## Calculated minimum direct gap and mean nearest-neighbour distance for films with (100) faces

Here are 11 films with (100) faces, each with its minimum direct gap and mean nearest-neighbour distance as calculated by PBEsol. The calculations were run in GPAW.

| crystal | crystal structure | film | minimum direct gap (eV) | mean nearest-neighbour distance (Å) |
|---|---|---|---|---|
| TiO2(100) | C2/m | 11.6 Å | 2.1 | 1.846 |
| TlS(100) | I4/mcm | 11.5 Å | 0.9 | 2.724 |
| Pb5TeSe4(100) | C2/m | 12.6 Å | 0.6 | 2.890 |
| Li3ICl2(100) | I4/mmm | 7.8 Å | 3.3 | 2.488 |
| Ca2Sb(100) | I4/mmm | 4.7 Å | 0.5 | 3.091 |
| BaTe3(100) | P-42_1m | 11.9 Å | 1.0 | 3.122 |
| LiAg2Br3(100) | Cmmm | 8.4 Å | 1.7 | 2.757 |
| SnO2(100) | rutile | 9.5 Å | 1.7 | 2.033 |
| Zn2SeS(100) | Pmn2_1 | 3.9 Å | 3.0 | 2.274 |
| LiAgSe(100) | P2_1 | 8.2 Å | 1.7 | 2.517 |
| Pb5Te2Se3(100) | C2/m | 12.7 Å | 0.9 | 2.900 |

No crystal here exceeds BaTe3(100) in mean nearest-neighbour distance, which reaches 3.122 Å, and none falls below TiO2(100), at 1.846 Å. There is a general tendency in the table for a larger minimum direct gap to go along with a smaller mean nearest-neighbour distance. The tendency does not hold everywhere. Compared with Pb5TeSe4(100), BaTe3(100) has a larger minimum direct gap (1.0 eV against 0.6 eV) but a larger mean nearest-neighbour distance (3.122 Å against 2.890 Å). The tendency does not hold for Li3ICl2(100) and TiO2(100) either. Here Li3ICl2(100) is the crystal with the larger minimum direct gap, 3.3 eV as opposed to 2.1 eV, while its mean nearest-neighbour distance (2.488 Å) is larger than that of TiO2(100) (1.846 Å).